### Volume per atom, Young's modulus, elastic constant C11 and elastic constant C13 of crystals of two elements

The table below lists the volume per atom, Young's modulus, elastic constant C11 and elastic constant C13 of 9 crystals of two elements, calculated with PBEsol in Quantum ESPRESSO.

| crystal | structure | volume per atom (Å³) | Young's modulus (GPa) | C11 (GPa) | C13 (GPa) |
|---|---|---|---|---|---|
| ZrTe | WC type | 23.410 | 155.88 | 144.4 | 90.76 |
| PdSe | P4_2/mmc | 21.495 | 31.21 | 112.9 | 107.35 |
| Ge3C | P3m1 | 16.984 | 121.77 | 137.8 | 56.62 |
| TaW2 | I4/mmm | 16.199 | 340.22 | 485.4 | 192.84 |
| TlPd3 | I4/mmm | 16.095 | 129.45 | 217.1 | 157.49 |
| SnC | P6_3mc | 16.004 | 217.96 | 264.2 | 56.08 |
| TiW2 | CdI2 type | 15.608 | 237.37 | 358.3 | 186.32 |
| NiSe | rock salt | 14.711 | 106.08 | 180.4 | 119.96 |
| HfO2 | rutile | 12.398 | 273.29 | 277.0 | 153.80 |

As a tendency, a higher elastic constant C11 went with a higher elastic constant C13 in this table. Comparing SnC with PdSe gave an exception. SnC had a higher elastic constant C11, 264.2 GPa against 112.9 GPa, and still an elastic constant C13 that was lower, 56.08 GPa against 107.35 GPa. The elastic constant C13 was highest for TaW2 (192.84 GPa) and lowest for SnC (56.08 GPa).